Below are 9 crystals that contain strontium. For each, elastic constant C12 and mean nearest-neighbour distance were calculated with r2SCAN, using VASP.

```
crystal,structure,C12 (GPa),mean nearest-neighbour distance (Å)
SrNiO2,P4/mmm,239,2.0934
BaSrNb2O6,Fm-3m,104,2.2035
SrCd2Sb2,P-3m1,29,2.9936
SrSi2,I4/mmm,15,2.4914
Sr2LuFeO6,Fm-3m,86,2.0735
Sr6SiGeO2,P4/mmm,22,2.7317
SrCdO2,P4/mmm,84,2.4643
SrCa3,Cu3Au type,14,4.0364
Sr3AsBr3,Pm-3m,9,3.1284
```

A larger mean nearest-neighbour distance mostly goes with a lower elastic constant C12. SrCd2Sb2 does not follow this. Its mean nearest-neighbour distance is larger than that of SrSi2, 2.9936 Å against 2.4914 Å. Yet its elastic constant C12 is higher: 29 GPa against 15 GPa.

Limitation: the calculations do not establish that each crystal can be made. Some are purely hypothetical.